# Calculated mean nearest-neighbour distance and density of states near the Fermi level for crystals that contain copper

For 13 crystals that contain copper, the mean nearest-neighbour distance and density of states near the Fermi level were calculated with PBEsol in VASP, and the results are collected below.

```
crystal,mean nearest-neighbour distance (Å),DOS within 0.2 eV of the Fermi level (states/eV per atom)
CuAgO4 (Amm2),1.953,0.71
GaCuC (half-Heusler),2.198,0.03
NiCu4Ag (R-3m),2.354,0.47
Al3NiCu (P-3m1),2.407,0.19
Al3NiCu3 (Cm),2.480,0.24
Zr3Cu4Si2 (P-62m),2.489,0.38
CoCu4Ag (Pm),2.507,0.59
MgNiCu (P3m1),2.540,0.62
AlCu6Pb (Pmm2),2.542,0.30
Co3Cu3Sn2 (Pmm2),2.550,0.90
MnCu2Sn (Ama2),2.594,0.69
Al6CuPt (P4/mmm),2.670,0.36
Cu2Au2BiSb (I4mm),2.704,0.41
```

Knowing the density of states near the Fermi level of one of these crystals tells us little about its mean nearest-neighbour distance. The density of states near the Fermi level ranges from 0.03 states/eV per atom for GaCuC up to 0.90 states/eV per atom for Co3Cu3Sn2. Among the crystals, 4 contain aluminium. Their density of states near the Fermi level averages 0.27 states/eV per atom, while that of the others averages 0.53 states/eV per atom.